Listed below are the density and volume per atom of 11 crystals that contain phosphorus, as calculated with PBEsol in VASP. Mean atomic masses are derived from the formulas and do not come from the calculations.

```
crystal                  density (g/cm³)  volume per atom (Å³)  mean atomic mass (u)
Sn2P (I4_1/amd)                      6.5                22.849                  89.5
Nb5P6 (P6_3/mcm)                     6.0                16.398                  59.1
Al3InAs2P2 (I2_12_12_1)              3.7                22.786                  50.9
TaNb5P6 (Pmm2)                       7.4                15.566                  69.3
Al3As2P (Cm)                         3.3                22.063                  43.6
AlBP2 (Pmn2_1)                       2.7                15.527                  24.9
MgSnP2C2 (Pmm2)                      3.4                18.815                  38.2
Sr2ZrHfP4 (P2/m)                     5.4                22.043                  71.1
Rb3La2P3 (R-3m)                      3.0                43.464                  78.4
Al2B3P5 (R3m)                        2.7                14.864                  24.1
Rb4PF (P-6m2)                        3.4                32.343                  65.3
```

- The largest volume per atom in the table belongs to Rb3La2P3, at 43.464 Å³, and the smallest to Al2B3P5, at 14.864 Å³.
- On the whole, volume per atom follows mean atomic mass: where the mean atomic mass is higher, the volume per atom tends to be larger.
- Against this tendency, TaNb5P6 has a higher mean atomic mass than Al3As2P (69.3 u against 43.6 u) but a smaller volume per atom (15.566 Å³ against 22.063 Å³).